Crystals of space group P2/m compared by effective electron mass and effective hole mass

I run PBEsol calculations in VASP for 13 crystals of space group P2/m, and the table shows the resulting effective electron mass and effective hole mass.

| crystal | electron mass (mₑ) | hole mass (mₑ) |
|---|---|---|
| NaCu7O4 | 1.9 | 0.8 |
| ZrSi2GeO8 | 0.7 | 1.5 |
| Li4ScNbN4 | 0.6 | 0.5 |
| Mg4ZnSnO6 | 0.5 | 1.7 |
| LiGaSeS | 0.5 | 0.4 |
| YAl5N6 | 0.4 | 0.5 |
| Zr2GeSnO8 | 0.4 | 1.8 |
| Sc2AlGaN4 | 0.4 | 0.4 |
| ScGaInBN4 | 0.3 | 0.7 |
| YSc2Al3N6 | 0.3 | 0.3 |
| HfSn3O8 | 0.2 | 1.5 |
| SiSn3O8 | 0.2 | 1.6 |
| Y2ScGaN4 | 0.2 | 0.3 |

The mean effective hole mass is 1.6 mₑ among the crystals that contain tin (there are 4) and 0.6 mₑ among the others. I see no clear relation between the effective electron mass and the effective hole mass in this table.